The table lists the Debye temperature, minimum optical phonon frequency and Young's modulus of 14 crystals of space group Cmmm, calculated with PBE in VASP.

| crystal | elastic Debye temperature (K) | min. optical phonon at Γ (cm⁻¹) | Young's modulus (GPa) |
|---|---|---|---|
| LiFeF4 | 436.69 | 73 | 74.99 |
| MnSnO4 | 571.07 | 89 | 226.81 |
| ScNbO4 | 639.42 | −150 | 232.31 |
| VAlO4 | 823.25 | −395 | 288.96 |
| Ni3Pd | 422.13 | 106 | 214.41 |
| TaCrO4 | 553.24 | 64 | 264.65 |
| MnSiO4 | 893.62 | 155 | 361.73 |
| MnGeO4 | 654.71 | 107 | 251.60 |
| TiGeO4 | 736.58 | 66 | 293.41 |
| IrRu3O8 | 533.99 | 186 | 266.20 |
| Hf2SiGeO8 | 599.32 | 68 | 305.18 |
| MgZnSe2 | 204.23 | 28 | 35.02 |
| HfTeO4 | 436.06 | −234 | 192.77 |
| BiVO4 | 417.96 | −424 | 157.96 |

There is a positive tendency: where the Young's modulus is higher, the Debye temperature is usually higher. One exception is IrRu3O8 compared with ScNbO4. Its Young's modulus of 266.20 GPa exceeds the 232.31 GPa of ScNbO4, while its Debye temperature of 533.99 K is lower than the 639.42 K of ScNbO4. Of the crystals listed, 11 contain oxygen. Their mean Young's modulus is 258.33 GPa, while the others average 108.14 GPa. For MnSiO4 361.73 GPa, MnGeO4 251.60 GPa, MnSnO4 226.81 GPa, where only one element changes down a group, each step gives a smaller value of Young's modulus. Imaginary phonon frequencies are listed as negative numbers in this table. Any such entry means the structure is not stable in its current form.